### Computed density, volume per atom and product of resistivity and mean free path for crystals that contain titanium

Using VASP 6.6.1 at the PBE level, I obtained the density, volume per atom and product of resistivity and mean free path for 6 crystals that contain titanium, as tabulated below. The column of mean atomic masses reflects only the composition given by each formula, not the calculations.

```
crystal   structure  density (g/cm³)  volume per atom (Å³)  resistivity × mean free path (×10⁻¹⁶ Ω m²)  mean atomic mass (u)
TiC2         P6/mmm             5.00                 7.954                                       9.553                 23.96
TiVC2        P4/mmm             5.34                 9.545                                       9.550                 30.71
TiAlCoCu       P4mm             6.24                13.136                                      11.418                 49.33
TiNbCoRu       P4mm             8.54                14.625                                      12.137                 75.19
Ti2Ag        I4/mmm             6.51                17.318                                      13.806                 67.87
HfTi           C2/m             9.42                19.956                                      12.603                113.18
```

I find the highest density for HfTi and the lowest for TiC2, at 9.42 g/cm³ and 5.00 g/cm³ respectively. Sorting the crystals by mean atomic mass gives exactly the same order as sorting them by density. With PBE, calculated volumes generally come out slightly above measurement, which makes the densities slightly too low.